Band gap, density and mean nearest-neighbour distance of crystals that contain magnesium

This covers 9 crystals that contain magnesium. For each one the table gives band gap, density and mean nearest-neighbour distance, calculated with HSE06 in the unnamed plane-wave code.

\begin{tabular}{lrrr}
\hline
crystal & band gap (eV) & density (g/cm³) & mean nearest-neighbour distance (Å) \\
\hline
Ba2MgAs2 (Cmc2\_1) & 1.48 & 4.564 & 2.9331 \\
BaMg2As2 (P-3m1) & 1.68 & 4.134 & 2.8335 \\
Mg3ZnSi2 (Pn-3m) & 0.00 & 2.659 & 2.7015 \\
MgZn7Si4 (P-43m) & 0.00 & 4.664 & 2.5652 \\
MgCdS2 (P-4m2) & 3.14 & 3.469 & 2.4784 \\
MgCu2SiS4 (Pmn2\_1) & 3.06 & 3.366 & 2.2194 \\
La2MgHfO6 (R-3) & 6.31 & 7.338 & 2.1279 \\
MgZrO3 (R-3) & 6.31 & 4.696 & 2.0366 \\
Mg2ZnC3N6 (C2/m) & 4.37 & 2.983 & 1.4639 \\
\hline
\end{tabular}

- I split the table. The 3 crystals that contain silicon average 1.02 eV in band gap. The remaining ones average 3.88 eV.
- Crystals with a larger band gap mostly have a smaller mean nearest-neighbour distance. It's a tendency, not a rule.
- It doesn't hold for every pair. BaMg2As2 has a band gap of 1.68 eV and MgZn7Si4 one of 0.00 eV. Still, the mean nearest-neighbour distance of BaMg2As2 (2.8335 Å) is larger than that of MgZn7Si4 (2.5652 Å).